## Results for films with (110) faces: surface energy, density of states near the Fermi level and work function

We calculated surface energy, density of states near the Fermi level and work function for 13 films with (110) faces with PBE. VASP 6.6.1 was used for all runs. The results are listed below.

| crystal | crystal structure | film | surface energy (J/m²) | DOS within 0.2 eV of the Fermi level (states/eV per atom) | work function (eV) |
|---|---|---|---|---|---|
| Pt4Ru(110) | I4/mmm | 3.9 Å | 2.0 | 1.51 | 5.6 |
| CdTe(110) | rock salt | 12.9 Å | 0.3 | 0.31 | 4.9 |
| TiSnTe4(110) | Imma | 5.7 Å | 0.1 | 0.38 | 4.9 |
| ZnAl3FeNi3(110) | P4mm | 8.3 Å | 1.7 | 0.69 | 4.7 |
| TaNb3(110) | Fm-3m | 9.4 Å | 2.1 | 1.37 | 4.6 |
| MnAlCoCu(110) | P4mm | 8.3 Å | 1.6 | 0.58 | 4.6 |
| TiCo2Hg(110) | Heusler | 6.4 Å | 1.5 | 0.84 | 4.5 |
| ReWB(110) | Fmmm | 8.1 Å | 3.1 | 0.73 | 4.4 |
| Co(110) | fcc | 12.4 Å | 2.4 | 1.18 | 4.4 |
| AlGeAsSe(110) | P4/mmm | 8.2 Å | 0.3 | 0.28 | 4.1 |
| TiVSi4(110) | F222 | 4.1 Å | 1.8 | 0.70 | 4.0 |
| LuAu(110) | CsCl type | 5.0 Å | 1.0 | 0.63 | 3.5 |
| La2ZnAu(110) | P4/mmm | 10.7 Å | 0.8 | 1.00 | 2.9 |

The highest density of states near the Fermi level is found for Pt4Ru(110), with 1.51 states/eV per atom. The lowest is found for AlGeAsSe(110), with 0.28 states/eV per atom. The density of states near the Fermi level and the surface energy tend to increase together in this table.

La2ZnAu(110) and ZnAl3FeNi3(110) go against this tendency. La2ZnAu(110) has the higher density of states near the Fermi level of the two (1.00 states/eV per atom against 0.69 states/eV per atom). Yet its surface energy is lower: 0.8 J/m² against 1.7 J/m². Another case is Pt4Ru(110) compared with ReWB(110). Pt4Ru(110) has the higher density of states near the Fermi level of the two, 1.51 states/eV per atom, while ReWB(110) has 0.73 states/eV per atom. However, the surface energy of Pt4Ru(110) is 2.0 J/m², which is lower than the value for ReWB(110), 3.1 J/m². Of the crystals listed, 3 contain aluminium. Their mean density of states near the Fermi level is 0.52 states/eV per atom, against 0.86 states/eV per atom for the others.